## The density, band gap and mean nearest-neighbour distance of crystals that contain magnesium as calculated

For 15 crystals that contain magnesium, the following table gives the density, band gap and mean nearest-neighbour distance. These values come from calculations with PBEsol+D3(BJ), carried out in VASP. The column for mean atomic mass stands apart from the rest, because it is determined by the formula rather than obtained from the calculations.

```
crystal               density (g/cm³)  band gap (eV)  mean nearest-neighbour distance (Å)  mean atomic mass (u)
MgCl2 (P6_3/mmc)                  2.1           3.58                                 2.39                  31.7
MgGeAsP (I2_12_12_1)              3.7           1.13                                 2.40                  50.7
MgS (rock salt)                   2.8           2.81                                 2.56                  28.2
MgAl2H8 (P-3m1)                   1.1           4.31                                 1.64                   7.8
MgZnO2 (R3m)                      4.3           1.65                                 1.96                  30.4
MgCdHgTe3 (P3m1)                  6.1           0.38                                 2.77                 120.0
MgBr2 (P6_3/mmc)                  3.4           2.30                                 2.56                  61.4
MgCdHgSe3 (P3m1)                  5.9           0.26                                 2.58                  95.7
MgI2 (P6_3/mmc)                   4.0           1.27                                 2.79                  92.7
MgF2 (P6_3/mmc)                   2.7           5.65                                 1.91                  20.8
MgTe (rock salt)                  5.1           0.45                                 2.91                  76.0
MgIn2O4 (spinel)                  6.0           1.99                                 2.06                  45.4
MgSe (rock salt)                  4.4           1.83                                 2.69                  51.6
MgCl2 (CdI2 type)                 2.5           5.47                                 2.48                  31.7
Mg3ZnSn2O8 (R-3m)                 5.4           1.24                                 2.00                  36.0
```

Of all the crystals in the table, MgTe has the largest mean nearest-neighbour distance, at 2.91 Å, whereas MgAl2H8 has the smallest mean nearest-neighbour distance, at 1.64 Å. Crystals with a higher mean atomic mass tend to have a larger mean nearest-neighbour distance as well, although this is a tendency rather than a strict rule. Compare MgIn2O4 with MgS: MgIn2O4 has the higher mean atomic mass, 45.4 u against 28.2 u, while its mean nearest-neighbour distance of 2.06 Å is smaller than the 2.56 Å of MgS. Whether all of these crystals can be made is not something calculations of this kind can show, and a number of them exist only on paper.